The following table contains the gap between filled and empty levels and maximum atomic spin moment of 8 gallium vacancies. None of the values are measured. They were obtained from calculations with LDA in GPAW. The atomic positions and cell shapes were optimized in advance with another method, PBE.

```
crystal     crystal structure                                                                  defect  gap between filled and empty levels (eV)  max. spin moment of an atom (μB)
AlGaO3                     Cm                              Ga vacancy (6-fold site), cell of 29 atoms                                      0.00                             0.291
Ga5InN6                    Pm                              Ga vacancy (site 2 of 5), cell of 23 atoms                                      0.00                             0.262
Al2Ga3AsP4               Imm2                     Ga vacancy (next to 1 As and 3 P), cell of 29 atoms                                      0.00                             0.116
GaN                  wurtzite  Ga vacancy, +4.5% biaxial strain in the (0001) plane, cell of 35 atoms                                      0.00                             0.241
CaGa4O7                  C2/c                              Ga vacancy (site 1 of 2), cell of 23 atoms                                      0.07                             0.439
AlGa2N3                P6_3mc                              Ga vacancy (site 2 of 2), cell of 35 atoms                                      0.16                             0.270
GaF3                     R-3c                                            Ga vacancy, cell of 31 atoms                                      0.28                             0.365
Ga3AlN4                 P-43m                                            Ga vacancy, cell of 31 atoms                                      0.30                             0.225
```

The gap between filled and empty levels does not follow the maximum atomic spin moment in any evident way here.